### Crystals of three elements: density of states near the Fermi level and Fermi velocity

Here we list 13 crystals of three elements together with their density of states near the Fermi level and Fermi velocity. The values are results of PBE calculations that we run in SIESTA. A relaxation with LDA provides the crystal structures for these calculations. The mean atomic mass needs no calculation, since the formula fixes it.

| crystal | structure | DOS within 0.2 eV of the Fermi level (states/eV per atom) | mean atomic mass (u) | mean Fermi velocity (×10⁵ m/s) |
|---|---|---|---|---|
| LiFeS2 | P-3m1 | 0.83 | 32 | 1.271 |
| VNiSi | half-Heusler | 1.28 | 46 | 1.461 |
| CdNiO2 | P3m1 | 0.53 | 51 | 1.839 |
| NiMoSi | half-Heusler | 1.17 | 61 | 2.124 |
| CoNiB2 | P4/mmm | 0.49 | 35 | 3.361 |
| TiNiCu | I4mm | 0.45 | 57 | 3.632 |
| TaNiSi | half-Heusler | 0.70 | 89 | 3.953 |
| VBC | P-6m2 | 0.62 | 25 | 4.542 |
| HfWB2 | Amm2 | 0.17 | 96 | 5.016 |
| TaVC2 | R-3m | 0.39 | 64 | 5.168 |
| NiPtSi2 | P4mm | 0.25 | 77 | 5.838 |
| NbWB2 | Amm2 | 0.36 | 75 | 6.064 |
| Li2AgPd | Heusler | 0.22 | 57 | 9.493 |

The table shows a tendency for density of states near the Fermi level to fall where Fermi velocity rises. Compare NbWB2 with HfWB2: NbWB2 has the higher Fermi velocity, 6.064 ×10⁵ m/s against 5.016 ×10⁵ m/s, while its density of states near the Fermi level of 0.36 states/eV per atom is higher than the 0.17 states/eV per atom of HfWB2.